The table lists the change in volume per atom and gap between filled and empty levels of 14 tellurium-doped crystals. All values were calculated with r2SCAN+D3(BJ) in the unnamed plane-wave code.

| crystal | crystal structure | defect | change in volume (%) | gap between filled and empty levels (eV) |
|---|---|---|---|---|
| WMoSe2S2 | Cm | Te-doped, cell of 36 atoms | 2.6 | 1.014 |
| Mo2SBr2 | Cmcm | Te-doped, cell of 30 atoms | 0.7 | 0.071 |
| Bi4Se3 | R-3m | Te-doped, cell of 28 atoms | 1.3 | 0.000 |
| GaAs | zinc blende | Te-doped, cell of 54 atoms | 2.2 | 0.000 |
| MgSe | rock salt | Te-doped, cell of 54 atoms | 1.1 | 2.349 |
| MoSe2 | P6_3/mmc | Te-doped, cell of 24 atoms | 1.8 | 0.956 |
| As2S3 | P2_1/c | Te-doped, cell of 40 atoms | 1.7 | 2.007 |
| HfSn2SeS5 | P3m1 | Te-doped, cell of 36 atoms | 1.3 | 0.480 |
| ZrS2 | CdI2 type | Te-doped, cell of 27 atoms | 3.0 | 0.930 |
| Al2In2Sb3As | Pm | Te-doped, cell of 32 atoms | 2.4 | 0.000 |
| Ga3Se2S | P3m1 | Te-doped, cell of 36 atoms | 1.4 | 1.366 |
| Bi2S2O | Cmme | Te-doped, cell of 30 atoms | 3.2 | 0.908 |
| GeS2 | P4_2/nmc | Te-doped, cell of 24 atoms | 3.6 | 0.656 |
| InSbS | C2/m | Te-doped, cell of 36 atoms | 1.8 | 1.251 |

Change in volume per atom and gap between filled and empty levels vary without a clear pattern across the table.